Calculated maximum atomic spin moment and gap between filled and empty levels for point defects in crystals that contain aluminium

We ran HSE03 calculations in VASP 6.6.1 for 6 point defects in crystals that contain aluminium, and the table shows the resulting maximum atomic spin moment and gap between filled and empty levels. Structure relaxation was done in an earlier step, using PBE.

```
crystal    crystal structure                                                                              defect  max. spin moment of an atom (μB)  gap between filled and empty levels (eV)
Al4AsP3                P-4m2  P vacancy (site 2 of 2), +1.5% biaxial strain in the (001) plane, cell of 31 atoms                               0.1                                     0.000
Al3Ga4As7                 Cm                                   Al-on-As antisite (site 3 of 7), cell of 42 atoms                               0.1                                     0.000
AlN              zinc blende                                                          Cd-doped, cell of 54 atoms                               0.1                                     0.000
AlBN2                      –                                    N vacancy (next to 2 B), sheet, cell of 31 atoms                               0.2                                     1.429
AlCl3                      –                                                   Si-doped, sheet, cell of 32 atoms                               0.3                                     1.036
AlInO3              P6_3/mmc                                                        In vacancy, cell of 29 atoms                               0.3                                     0.160
```

There is a general trend in the table for the gap between filled and empty levels to be larger where the maximum atomic spin moment is larger. An example that goes the other way: the maximum atomic spin moment of the In vacancy in AlInO3 (0.3 μB) is larger than that of the N vacancy in AlBN2 (0.2 μB), and still the In vacancy in AlInO3 has a smaller gap between filled and empty levels, 0.160 eV compared with 1.429 eV.